## Results for crystals of space group R3m that contain iodine: band gaps

I calculated the band gaps of 9 crystals of space group R3m that contain iodine with PBE, using GPAW 26.7.0, and the values are collected below. The geometries used here had been relaxed with PBEsol in advance. The mean atomic mass is taken from the formula and is not an output of the calculations.

```
crystal,band gap (eV),mean atomic mass (u)
NiAgPI,0.0,81.11
Cs2SeI3Br3,1.1,107.24
Hg2PI,0.0,139.76
Cs2TeI3Br3,1.6,112.65
Cd2AsI,0.0,106.66
Cs2WI3Br3,0.0,118.90
CsRbSI3Br3,0.7,96.76
Ag2IBr,1.0,105.64
Zn2PI,0.9,72.16
```

The mean atomic mass and the band gap do not appear to be related in any clear way here. Averaged over the 5 crystals that contain bromine, the band gap is 0.9 eV, against 0.2 eV for the rest.